Here are 20 crystals of space group Pm-3. The columns show lattice parameter a, shear modulus and elastic constant C44. These are calculated values. The method is PET-OMat-S, and the program is UPET 0.3.1.

```json
[
  {"crystal": "V6GaPb", "a (Å)": 4.916, "shear modulus (GPa)": 18.5, "C44 (GPa)": 13},
  {"crystal": "Zr6ZnNi", "a (Å)": 5.452, "shear modulus (GPa)": 24.9, "C44 (GPa)": 14},
  {"crystal": "Ta6AlGa", "a (Å)": 5.200, "shear modulus (GPa)": 43.9, "C44 (GPa)": 50},
  {"crystal": "V6SnSb", "a (Å)": 4.949, "shear modulus (GPa)": 46.8, "C44 (GPa)": 42},
  {"crystal": "AgPtW6", "a (Å)": 5.058, "shear modulus (GPa)": 50.6, "C44 (GPa)": 15},
  {"crystal": "Mn6FePd", "a (Å)": 4.531, "shear modulus (GPa)": 62.1, "C44 (GPa)": 42},
  {"crystal": "CoAgMo6", "a (Å)": 4.966, "shear modulus (GPa)": 62.7, "C44 (GPa)": 47},
  {"crystal": "Nb6ZnNi", "a (Å)": 5.145, "shear modulus (GPa)": 63.0, "C44 (GPa)": 45},
  {"crystal": "Ta6AlPt", "a (Å)": 5.192, "shear modulus (GPa)": 74.1, "C44 (GPa)": 52},
  {"crystal": "Ta6AlNi", "a (Å)": 5.143, "shear modulus (GPa)": 81.0, "C44 (GPa)": 58},
  {"crystal": "ZnNiW6", "a (Å)": 4.968, "shear modulus (GPa)": 85.9, "C44 (GPa)": 58},
  {"crystal": "AlPtMo6", "a (Å)": 4.990, "shear modulus (GPa)": 87.9, "C44 (GPa)": 74},
  {"crystal": "CuPtW6", "a (Å)": 5.001, "shear modulus (GPa)": 88.0, "C44 (GPa)": 52},
  {"crystal": "Cr6InSi", "a (Å)": 4.670, "shear modulus (GPa)": 90.0, "C44 (GPa)": 85},
  {"crystal": "V6PtSi", "a (Å)": 4.753, "shear modulus (GPa)": 90.8, "C44 (GPa)": 70},
  {"crystal": "CoPtW6", "a (Å)": 4.987, "shear modulus (GPa)": 96.5, "C44 (GPa)": 65},
  {"crystal": "AlGaMo6", "a (Å)": 4.960, "shear modulus (GPa)": 98.6, "C44 (GPa)": 88},
  {"crystal": "AlPtW6", "a (Å)": 5.026, "shear modulus (GPa)": 108.2, "C44 (GPa)": 81},
  {"crystal": "CoIrW6", "a (Å)": 4.978, "shear modulus (GPa)": 113.2, "C44 (GPa)": 81},
  {"crystal": "AlGaW6", "a (Å)": 5.003, "shear modulus (GPa)": 115.8, "C44 (GPa)": 91}
]
```

The shear modulus tends to follow the elastic constant C44. Crystals whose elastic constant C44 is higher mostly have a shear modulus that is higher. Ta6AlGa and Mn6FePd break this trend. Ta6AlGa has the higher elastic constant C44 of the two, 50 GPa against 42 GPa. Yet its shear modulus is lower: 43.9 GPa against 62.1 GPa. A further exception follows. For Ta6AlNi, the elastic constant C44 is 58 GPa. For CuPtW6, it is 52 GPa. So Ta6AlNi has the higher elastic constant C44. But the shear modulus of Ta6AlNi is lower, at 81.0 GPa against 88.0 GPa for CuPtW6. Among these crystals, AlGaW6 has the highest shear modulus. V6GaPb has the lowest one. Consider the crystals that contain tungsten. There are 7 of them. On average their shear modulus is 94.0 GPa, against 64.9 GPa for the others.